**Calculated ionisation energy, mean nearest-neighbour distance and minimum direct gap for films with (11-20) faces that contain phosphorus**

The following table gives calculated ionisation energy, mean nearest-neighbour distance and minimum direct gap for 7 films with (11-20) faces that contain phosphorus. The calculations used LDA and were carried out with VASP 6.6.1.

```
crystal            crystal structure                    film  ionisation energy (eV)  mean nearest-neighbour distance (Å)  minimum direct gap (eV)
AlGa4As3P2(11-20)                R3m                   7.8 Å                   5.340                               2.3653                     1.40
Ga2SbP(11-20)                    R3m                   8.1 Å                   5.040                               2.3980                     1.15
AlIn4As2P3(11-20)                R3m                   8.2 Å                   5.369                               2.4775                     1.26
In3AsP2(11-20)                  P3m1                   4.2 Å                   5.434                               2.4863                     1.70
Ga4SbAsP2(11-20)                   –  8 Å, As at the surface                   5.201                               2.3872                     1.12
Al5AsP4(11-20)                   R3m                   7.8 Å                   5.820                               2.3333                     1.42
AlInSbP(11-20)                   R3m                   4.2 Å                   5.537                               2.4375                     1.63
```

Values of the ionisation energy lie between 5.040 eV, for Ga2SbP(11-20), and 5.820 eV, for Al5AsP4(11-20). Crystals with a higher ionisation energy tend to have a larger minimum direct gap as well, although the relation is not strict. Al5AsP4(11-20) and In3AsP2(11-20) run against the tendency: with an ionisation energy of 5.820 eV against 5.434 eV, Al5AsP4(11-20) has the higher ionisation energy, whereas its minimum direct gap, 1.42 eV against 1.70 eV, is smaller. The 3 crystals that contain gallium have a mean ionisation energy of 5.194 eV, compared with 5.540 eV for the others.